The table below lists the net spin moment per atom and formation energy of 13 crystals that contain oxygen, calculated with PBEsol in SIESTA 5.4.2. The mean atomic mass listed in the table follows from the formula of each crystal and does not depend on the calculations.

```
crystal,net moment per atom (μB),formation energy (eV/atom),mean atomic mass (u)
TiNbO4 (I-4m2),0.072,-2.900,34.1
La2TiCoO6 (Fm-3m),0.100,-2.993,48.1
CaVCrO4 (Imma),0.143,-2.506,29.6
HfVO4 (I4_1md),0.167,-3.016,48.9
TiVO4 (Cmmm),0.167,-2.961,27.1
CaLa2FeO6 (R-3),0.200,-2.847,47.0
Ca6Ti2CoNiO12 (R32),0.227,-2.800,29.4
HfV3O8 (Pmmm),0.250,-2.739,38.3
VFeO4 (Cmmm),0.266,-1.967,28.5
NbVO4 (I4_1md),0.332,-2.646,34.6
MgNiO2 (R-3m),0.500,-1.845,28.7
Sr3Cr2Br2O5 (I4/mmm),0.500,-2.499,50.6
Mn3Co3S2O4 (C2/m),1.051,-0.790,39.1
```

Of the crystals in the table, Mn3Co3S2O4 has the largest net spin moment per atom, 1.051 μB, and TiNbO4 the smallest, 0.072 μB. We can see a general tendency here: where the net spin moment per atom is larger, the formation energy is mostly higher as well.

Looking closely, HfVO4 and TiNbO4 do not fit the pattern. The net spin moment per atom is 0.167 μB for HfVO4 and 0.072 μB for TiNbO4, while the formation energy is −3.016 eV/atom for HfVO4 and −2.900 eV/atom for TiNbO4, so the formation energy of HfVO4 is lower. A further exception appears when we compare CaLa2FeO6 with CaVCrO4. Although CaLa2FeO6 has a larger net spin moment per atom than CaVCrO4, 0.200 μB as opposed to 0.143 μB, its formation energy is lower, at −2.847 eV/atom compared with −2.506 eV/atom. Averaging over the 4 crystals that contain titanium, we obtain a net spin moment per atom of 0.142 μB, whereas the rest of the table gives 0.379 μB.

These calculations do not show whether each crystal here can be made, and a few of them exist only on paper.